Films that contain aluminium: surface energy and density of states near the Fermi level

Each row is one of 19 films that contain aluminium. The columns give surface energy and density of states near the Fermi level. Every value was calculated with PBE, using VASP.

```
crystal,crystal structure,film,surface energy (J/m²),DOS within 0.2 eV of the Fermi level (states/eV per atom)
HfNbAlC(11-20),P-3m1,8.0 Å,2.41,0.69
AlW2N(10-10),P6_3/mmc,4.9 Å,1.84,0.76
AlGaCo2(110),P4/mmm,6.1 Å,1.81,0.94
AlNiCu(100),Imm2,5.5 Å,1.79,0.55
Ti3Al2Cu(001),P2/m,13.6 Å,1.74,0.93
HfAl2(10-10),P6_3/mmc,13.6 Å,1.68,0.47
Al4CuRu(100),I422,9.0 Å,1.60,0.57
TiAlCu2(110),P4mm,6.2 Å,1.53,0.81
Al3CuIr(11-20),P3m1,6.3 Å,1.47,0.46
AlCu3(110),Fm-3m,8.3 Å,1.33,0.35
Al3Cu4AgPt2(010),Cm,6.3 Å,1.17,0.45
Al2Cu(101),I4/mcm,3.8 Å,1.14,0.51
AlCu(110),P4/mmm,10.3 Å,1.12,0.37
TaAl12(001),Im-3,11.5 Å,1.05,0.42
Al4Cu3(100),C2/m,17.4 Å,1.03,0.35
Al7Cu(11-20),R-3m,5.7 Å,0.96,0.46
Al2Si(10-10),CdI2 type,17.2 Å,0.82,0.39
AlAs(001),rock salt,15.9 Å,0.38,0.46
GaAlSb2(010),Cm,5.6 Å,0.16,0.36
```

The surface energy spans from 0.16 J/m² for GaAlSb2(010) to 2.41 J/m² for HfNbAlC(11-20). The surface energy and the density of states near the Fermi level tend to rise together. Crystals with a higher surface energy mostly have a higher density of states near the Fermi level. Compare AlCu3(110) with AlAs(001). The surface energy of AlCu3(110) is higher, at 1.33 J/m² against 0.38 J/m². The density of states near the Fermi level of AlCu3(110) is lower, at 0.35 states/eV per atom against 0.46 states/eV per atom. This breaks the trend. AlGaCo2(110) and AlNiCu(100) match closely in surface energy (1.81 J/m², 1.79 J/m²). They part clearly in density of states near the Fermi level (0.94 states/eV per atom, 0.55 states/eV per atom).